### Films that contain cadmium: minimum direct gap and electron affinity

The table holds 8 films that contain cadmium with their minimum direct gap and electron affinity, all calculated with PBE+D3 using GPAW. Before these runs, the structures were relaxed with PBE.

```
crystal           crystal structure    film  minimum direct gap (eV)  electron affinity (eV)
CdSnO3(100)                    C2/m  17.4 Å                     0.77                     6.1
CdHgTeSe(11-20)                 R3m   6.8 Å                     1.11                     4.1
CdS(10-10)                 wurtzite  14.5 Å                     1.33                     4.6
Cd2TeSe(11-20)                 P3m1   6.8 Å                     1.64                     4.0
CdTe(10-10)                wurtzite   4.0 Å                     1.88                     3.4
ZnCdTe2(11-20)                 P3m1   6.7 Å                     1.93                     3.5
MgZnCdTe3(11-20)               P3m1   4.5 Å                     2.32                     3.3
CaCdF4(100)                    Pmmn   7.8 Å                     3.79                     3.3
```

- The minimum direct gap of CaCdF4(100), 3.79 eV, is the largest minimum direct gap here, while that of CdSnO3(100), 0.77 eV, is the smallest minimum direct gap.
- The electron affinity and the minimum direct gap tend to move in opposite directions in this table, although a few rows break the pattern.
- Compare CdS(10-10) and CdHgTeSe(11-20). The electron affinity of CdS(10-10) is larger (4.6 eV against 4.1 eV), and still its minimum direct gap is larger (1.33 eV against 1.11 eV).